# Mean nearest-neighbour distance and band gap of films with (111) faces that contain chlorine

Here are 14 films with (111) faces that contain chlorine with their mean nearest-neighbour distance and band gap. The values come from PBEsol calculations run in GPAW 26.7.0.

| crystal | crystal structure | film | mean nearest-neighbour distance (Å) | band gap (eV) |
|---|---|---|---|---|
| SrCl2(111) | fluorite | 16.0 Å | 2.990 | 5.245 |
| CaCl2(111) | – | 8 Å, Cl at the surface | 2.862 | 5.218 |
| CaBrCl(111) | – | 8 Å, Br at the surface | 2.903 | 4.872 |
| CaClF(111) | – | 8 Å, F at the surface | 2.778 | 4.746 |
| Cs2TeCl6(111) | Fm-3m | 6.0 Å | 2.763 | 2.718 |
| Rb2SnCl6(111) | Fm-3m | 17.5 Å | 2.677 | 2.578 |
| Cs2GeCl6(111) | Fm-3m | 5.9 Å | 2.582 | 2.455 |
| Cs2TiCl6(111) | Fm-3m | 11.8 Å | 2.609 | 2.315 |
| Rb2TiCl6(111) | Fm-3m | 22.8 Å | 2.586 | 2.150 |
| Rb2PdCl6(111) | Fm-3m | 17.1 Å | 2.566 | 1.283 |
| Si4Cl(111) | – | 13 Å, H-capped, Cl at the surface | 2.239 | 0.733 |
| Ge4Cl(111) | – | 13 Å, H-capped, Cl at the surface | 2.340 | 0.218 |
| Rb2SbCl6(111) | Fm-3m | 17.5 Å | 2.727 | 0.000 |
| Rb2WCl6(111) | Fm-3m | 17.0 Å | 2.600 | 0.000 |

Cs2TiCl6(111) and Rb2WCl6(111) are close in mean nearest-neighbour distance, 2.609 Å against 2.600 Å. In band gap they sit well apart, 2.315 eV against 0.000 eV. On the whole, band gap goes up with mean nearest-neighbour distance: where the mean nearest-neighbour distance is larger, the band gap tends to be larger too. This does not hold for Rb2SbCl6(111) and Cs2GeCl6(111), though: the mean nearest-neighbour distance of Rb2SbCl6(111) is larger (2.727 Å compared with 2.582 Å), yet its band gap is smaller than that of Cs2GeCl6(111) (0.000 eV compared with 2.455 eV). Mean band gap: 4.945 eV for the 3 crystals that contain calcium, 1.790 eV for all others.